Crystals of space group P-6m2, formation energy and density

The formation energy and density in this table come from LDA calculations in SIESTA 5.4.2 and cover 14 crystals of space group P-6m2.

```
crystal	formation energy (eV/atom)	density (g/cm³)
Cu2TeSe	0.056	7.72
CaMg14Zr	0.027	2.19
WMoP2Br2	-0.270	7.91
WMo2S6	-1.232	6.01
Sc2GaInSe6	-0.943	5.00
InAuSn2	-0.031	9.14
NbSbP2I2	-0.052	6.29
Na2NCl	-1.144	2.27
AgHgN	0.582	10.05
WMoN2	-0.959	13.04
BeGeN2	0.037	4.43
CdPbTe2	-0.034	6.50
VPBr	-0.483	5.26
NbSbSe4	-0.389	6.38
```

The highest density in the table belongs to WMoN2 (13.04 g/cm³), the lowest to CaMg14Zr (2.19 g/cm³). I see no clear relation between formation energy and density in this table. The 3 crystals that contain molybdenum have a mean density of 8.99 g/cm³. The others average 5.93 g/cm³.